Below, 11 crystals that contain yttrium with their band gap and effective hole mass, each value calculated at the PBE level in Quantum ESPRESSO. PBE tends to give band gaps below the measured values.

| crystal | band gap (eV) | hole mass (mₑ) |
|---|---|---|
| La2YGaO6 (R-3) | 4.375 | 1.3 |
| YScTa2O8 (C2) | 3.814 | 2.1 |
| Y2TaNbO8 (C2) | 3.677 | 1.8 |
| YNbO4 (I-4m2) | 1.883 | 2.9 |
| YAl5N6 (C2/m) | 1.848 | 0.5 |
| KYSn2O6 (P4/mmm) | 1.204 | 1.7 |
| Y3Al2InN6 (P3m1) | 1.189 | 0.5 |
| YSc3Al2N6 (Cm) | 0.628 | 0.5 |
| Y2ScAlN4 (R-3m) | 0.327 | 0.4 |
| Y2ScAlN4 (P2/m) | 0.323 | 0.4 |
| YSc4AlN6 (C2) | 0.309 | 0.4 |

In most cases, the crystal with the larger effective hole mass also has the larger band gap. YNbO4 and La2YGaO6 do not fit the tendency. The effective hole mass of YNbO4 is larger (2.9 mₑ against 1.3 mₑ), while its band gap is smaller (1.883 eV against 4.375 eV). Mean band gap: 2.991 eV for the 5 crystals that contain oxygen, 0.771 eV for the remaining ones.